The defect formation energy and outward shift of the neighbours of point defects in crystals that contain nitrogen

We collect here the defect formation energy and outward shift of the neighbours of 16 point defects in crystals that contain nitrogen. PBEsol calculations in VASP 6.6.1 provide every value.

\begin{tabular}{lrrrr}
\hline
crystal & crystal structure & defect & defect formation energy (eV) & mean outward shift of neighbours (Å) \\
\hline
Hf3Si3N8 & C2 & N vacancy (site 3 of 4), cell of 27 atoms & 3.330 & -0.131 \\
ZrTi2CN2 & I4mm & N-on-C antisite, cell of 30 atoms & -1.886 & 0.007 \\
ZrHfTiN3 & I4mm & Hf-on-Ti antisite, cell of 30 atoms & -0.204 & 0.017 \\
Sc5InN6 & C2/m & N vacancy (next to 2 In and 4 Sc), cell of 35 atoms & 2.262 & 0.045 \\
YInN2 & P4/mmm & N vacancy (next to 4 In and 2 Y), cell of 31 atoms & 1.313 & 0.048 \\
Si5SnN8 & R-3m & N vacancy (next to 4 Si), cell of 27 atoms & 4.885 & 0.058 \\
GaAl3N4 & Pm-3m & Ga vacancy, cell of 31 atoms & 4.655 & 0.062 \\
TiTa3Nb2N6 & Amm2 & Nb vacancy (site 1 of 2), cell of 23 atoms & 2.804 & 0.066 \\
Hf2CN & R-3m & Hf vacancy, cell of 27 atoms & 5.611 & 0.112 \\
Y2Sc2AlN5 & R3m & Y vacancy (site 2 of 2), cell of 29 atoms & 8.200 & 0.155 \\
Y3AlGaN5 & Cm & Y vacancy (site 3 of 3), cell of 29 atoms & 7.884 & 0.169 \\
KCSN & Pbcm & K vacancy, cell of 31 atoms & 3.926 & 0.235 \\
AlGaIn2N4 & I-4 & Al vacancy, cell of 31 atoms & 9.548 & 0.255 \\
AlGa5PN5 & R3 & P-on-N antisite (site 3 of 3), cell of 24 atoms & 2.359 & 0.274 \\
SrHfN2 & R-3m & Hf vacancy, cell of 27 atoms & 11.294 & 0.292 \\
AlBN2 & P-4m2 & B vacancy, cell of 63 atoms & 6.921 & 0.413 \\
\hline
\end{tabular}

At the top of the range in defect formation energy stands the Hf vacancy in SrHfN2 with 11.294 eV. At the bottom stands the N-on-C antisite in ZrTi2CN2 with -1.886 eV. As a rule, the crystals with the higher defect formation energy also show the larger outward shift of the neighbours. One exception involves the N vacancy in Si5SnN8 and the P-on-N antisite in AlGa5PN5. Although the N vacancy in Si5SnN8 has the higher defect formation energy, with 4.885 eV against 2.359 eV, its outward shift of the neighbours of 0.058 Å is smaller than that of the P-on-N antisite in AlGa5PN5, 0.274 Å. Of the crystals in the table, 3 contain titanium. Their mean defect formation energy is 0.238 eV, against 5.553 eV for the remainder.